The table below lists the volume per atom and maximum atomic spin moment of 10 elemental crystals. All values were calculated with LDA in Quantum ESPRESSO.

```
crystal,structure,volume per atom (Å³),max. spin moment of an atom (μB)
Fe,bcc,10.4,2.1
Co,Fd-3m,10.6,1.8
Co,bcc,10.2,1.7
Co,hcp,10.0,1.6
Ni,P6_3/mmc,10.0,0.6
Ni,I4/mmm,10.1,0.6
Ni,Fd-3m,10.5,0.5
Ni,bcc,10.0,0.4
Fe,fcc,9.6,0.0
Rh,bcc,13.6,0.0
```

If Fe (bcc) is compared with Ni (Fd-3m), almost equal values of volume per atom are found, 10.4 Å³ and 10.5 Å³. The maximum atomic spin moment is clearly different, though: 2.1 μB and 0.5 μB. A clear link between volume per atom and maximum atomic spin moment is not apparent in this set of crystals. If only the 3 crystals that contain cobalt are considered, a mean maximum atomic spin moment of 1.7 μB is obtained, compared with 0.6 μB for the remaining crystals.